### Crystals that contain caesium: band gap and formation energy

This table holds calculated band gap and formation energy for 8 crystals that contain caesium. The method was r2SCAN, and the program was the unnamed code.

| crystal | band gap (eV) | formation energy (eV/atom) |
|---|---|---|
| Cs2CuPBr6 (P4/mmm) | 0.0 | -1.125 |
| CsN3 (I4/mcm) | 0.0 | 1.035 |
| Cs2AgPBr6 (P4/mmm) | 0.0 | -1.155 |
| CsCu3S2 (C2/m) | 1.0 | -0.586 |
| Cs2CuBiCl6 (Fm-3m) | 1.2 | -1.558 |
| CsKNb2O6 (P4/mmm) | 1.8 | -2.615 |
| Cs2PtCl6 (Fm-3m) | 2.3 | -1.527 |
| CsScMo2O8 (P-3m1) | 4.1 | -2.599 |

CsKNb2O6 and CsScMo2O8 have nearly the same formation energy, -2.615 eV/atom and -2.599 eV/atom. Their band gap differs clearly: 1.8 eV against 4.1 eV. In most cases, where the formation energy is higher, the band gap is smaller. Not all pairs follow the trend. CsCu3S2 has a higher formation energy than Cs2AgPBr6 (-0.586 eV/atom vs. -1.155 eV/atom). Its band gap is larger, though: 1.0 eV vs. 0.0 eV.